# Computed ionisation energy, minimum direct gap and electron affinity in films that contain antimony

The following table gives the ionisation energy, minimum direct gap and electron affinity of 10 films that contain antimony. Every value in it was calculated with r2SCAN in VASP.

```
crystal          crystal structure    film  ionisation energy (eV)  minimum direct gap (eV)  electron affinity (eV)
KSbS2(001)                    C2/c   8.8 Å                     4.8                    1.613                     3.2
AlIn2Sb2As(010)               Imm2  19.8 Å                     4.8                    0.679                     4.1
AlIn2Sb3(010)                 Imm2   6.8 Å                     4.9                    1.006                     4.4
In3SbAsP(100)                 Imm2   4.4 Å                     5.0                    1.265                     3.7
Al4GaSb4As(010)                 Cm   8.7 Å                     5.1                    1.100                     4.1
GaSb(10-10)               wurtzite   3.7 Å                     5.1                    1.842                     3.7
AlGa2Sb3(100)                I-4m2   4.4 Å                     5.2                    1.256                     3.9
InAlSb2(11-20)                P3m1   4.5 Å                     5.4                    1.730                     3.7
ZnAlSbTe(11-20)                R3m   4.3 Å                     5.5                    2.284                     3.4
Al4Sb3As(11-20)                R3m   4.3 Å                     5.5                    2.031                     3.7
```

Of the crystals in the table, AlIn2Sb3(010) has the largest electron affinity (4.4 eV) and KSbS2(001) the smallest (3.2 eV). If I compare two crystals from the table, the one with the larger minimum direct gap more often than not has the smaller electron affinity.

Not every pair fits. For Al4Sb3As(11-20) and KSbS2(001) the minimum direct gap is 2.031 eV and 1.613 eV, the electron affinity 3.7 eV and 3.2 eV, so Al4Sb3As(11-20) has the larger electron affinity in spite of its larger minimum direct gap. Among the 7 crystals that contain aluminium, the electron affinity averages 3.9 eV. Among the others it averages 3.5 eV.